Calculated with PBE in Quantum ESPRESSO, the density, net spin moment per atom and volume per atom of 9 crystals of space group Cmcm are collected in the table below.

```
crystal	density (g/cm³)	net moment per atom (μB)	volume per atom (Å³)
MgTiCl3	2.7	0.6	21.933
BaCoSeO	5.8	0.7	20.811
CuSeO4	4.5	0.2	12.701
MnSO4	3.3	0.8	12.666
FeSO4	3.5	0.7	12.119
VCrO4	3.9	0.5	11.836
CaIrO3	8.0	0.2	11.629
MgFe2O4	4.8	0.0	9.879
MgMn2O4	4.8	0.0	9.785
```

Similar volume per atom does not guarantee similar net spin moment per atom: CuSeO4 (12.701 Å³, 0.2 μB) and MnSO4 (12.666 Å³, 0.8 μB) are a case in point. By and large, net spin moment per atom increases along with volume per atom across these crystals.

Compare MgTiCl3 with MnSO4. The volume per atom of MgTiCl3 is larger (21.933 Å³ against 12.666 Å³), yet its net spin moment per atom (0.6 μB) is smaller than that of MnSO4 (0.8 μB). Mean net spin moment per atom: 0.2 μB for the 3 crystals that contain magnesium, 0.5 μB for all others.